Crystals that contain oxygen: calculated density and volume per atom

Listed here are 13 crystals that contain oxygen together with their density and volume per atom, as calculated in VASP 6.6.1 at the r2SCAN level. The mean atomic mass is not a calculated result but follows directly from the formula.

```
crystal         structure  mean atomic mass (u)  density (g/cm³)  volume per atom (Å³)
TiO             NiAs type                    32              5.5                  9.65
FeO             rock salt                    36              6.1                  9.70
Ga2O3                R-3c                    37              6.4                  9.70
TiO2                 Pbcn                    27              4.3                 10.26
HfSiO4              I-4m2                    45              6.7                 11.16
MgZn3O4                Cm                    36              5.0                 11.85
SiO2               P3_121                    20              2.6                 12.60
BaTiO3   cubic perovskite                    47              6.0                 12.87
CeO2                 Immm                    57              7.1                 13.39
SiO2               P6_422                    20              2.4                 13.65
LaOF               P4/nmm                    58              6.0                 16.05
CaO                   R3m                    28              2.6                 17.89
Zr3O               P6_322                    72              6.7                 17.98
```

CeO2 has the highest density in the table, at 7.1 g/cm³, while SiO2 (P6_422) has the lowest, at 2.4 g/cm³. There is a broad tendency for the density and the mean atomic mass to rise together, with some exceptions.

The tendency does not hold for HfSiO4 and LaOF. Although HfSiO4 has a higher density (6.7 g/cm³, against 6.0 g/cm³ for LaOF), its mean atomic mass of 45 u is lower than the 58 u of LaOF. The lower density of LaOF compared with HfSiO4, despite its heavier atoms, comes from its larger volume per atom, 16.05 Å³ against 11.16 Å³. As density is mean atomic mass over volume per atom, this accounts for the difference.